## Sheets that contain hafnium: band gap, energy above the bulk and layer spacing

Listed below are 19 sheets that contain hafnium together with their band gap, energy above the bulk and layer spacing. These values were obtained from calculations with PBE+D3(BJ) performed in the unnamed code.

| crystal | form | band gap (eV) | energy above the bulk (J/m²) | layer spacing (Å) |
|---|---|---|---|---|
| ZrHfTe2Se2 | 4 layers | 0.0 | 0.5 | 6.426 |
| Hf3SnSe8 | 2 layers | 0.0 | 0.4 | 6.144 |
| HfTaSe4 | 4 layers | 0.0 | 0.6 | 6.101 |
| SrHfTe6 | 2 layers | 0.0 | 0.5 | 12.639 |
| HfTeSe | 2 layers | 0.0 | 0.5 | 6.397 |
| HfSe2 | 4 layers | 0.4 | 0.5 | 6.082 |
| Hf3SeS5 | 2 layers | 0.9 | 0.4 | 5.863 |
| Hf2TeSe2S | 4 layers | 0.0 | 0.4 | 6.309 |
| ZrHf2TiS8 | 2 layers | 0.6 | 0.4 | 5.722 |
| HfSn2SeS5 | 2 layers | 0.5 | 0.3 | 5.916 |
| HfTeS | 2 layers | 0.0 | 0.4 | 6.266 |
| Hf2Se3S3 | 3 layers | 0.0 | 0.4 | 9.035 |
| Hf3TiSe8 | 2 layers | 0.0 | 0.5 | 6.055 |
| ZrHfSnSe6 | 3 layers | 0.0 | 0.4 | 6.127 |
| HfPt2Se6 | 2 layers | 0.6 | 0.4 | 5.598 |
| Hf2Se3S | 2 layers | 0.5 | 0.4 | 6.067 |
| ZrHf2Se6 | 3 layers | 0.3 | 0.5 | 6.079 |
| Hf3SnSe2S6 | 2 layers | 0.0 | 0.4 | 5.925 |
| ZrHf2Te2S4 | 2 layers | 0.3 | 0.4 | 6.316 |

The layer spacing ranged from 5.598 Å for HfPt2Se6 to 12.639 Å for SrHfTe6. In most cases, a larger band gap was accompanied by a smaller layer spacing. An exception to this tendency was ZrHf2Te2S4: its band gap was larger than that of Hf3TiSe8 (0.3 eV against 0.0 eV), yet its layer spacing was larger (6.316 Å against 6.055 Å).